The table below lists the volume per atom and density of 11 elemental crystals, all calculated with RPBE in VASP.

| crystal | volume per atom (Å³) | density (g/cm³) |
|---|---|---|
| Ir (P6_3/mmc) | 14.74 | 21.7 |
| Re (bcc) | 15.23 | 20.3 |
| Pd (Pm-3m) | 18.42 | 9.6 |
| Nb (Pm-3m) | 20.60 | 7.5 |
| Zn (hcp) | 15.93 | 6.8 |
| Se (fcc) | 21.00 | 6.2 |
| Ga (fcc) | 19.69 | 5.9 |
| Ga (I4/mmm) | 19.70 | 5.9 |
| Ge (diamond) | 24.52 | 4.9 |
| Al (P6/mmm) | 17.51 | 2.6 |
| Cs (bcc) | 130.47 | 1.7 |

The density and the volume per atom pull in opposite directions for most of these crystals, a higher density generally coming with a smaller volume per atom. The trend is not without exceptions. The density of Nb is higher than that of Al, 7.5 g/cm³ compared with 2.6 g/cm³, but the volume per atom of Nb is larger: 20.60 Å³ against 17.51 Å³. Because density is the mean atomic mass divided by the volume per atom, heavier atoms can compensate for a looser packing. That is what happens with Nb: its atoms average 92.91 u, against 26.98 u for Al, so it is the denser crystal despite its larger volume per atom. Of all the crystals here, Ir has the highest density, at 21.7 g/cm³, and Cs the lowest density, at 1.7 g/cm³.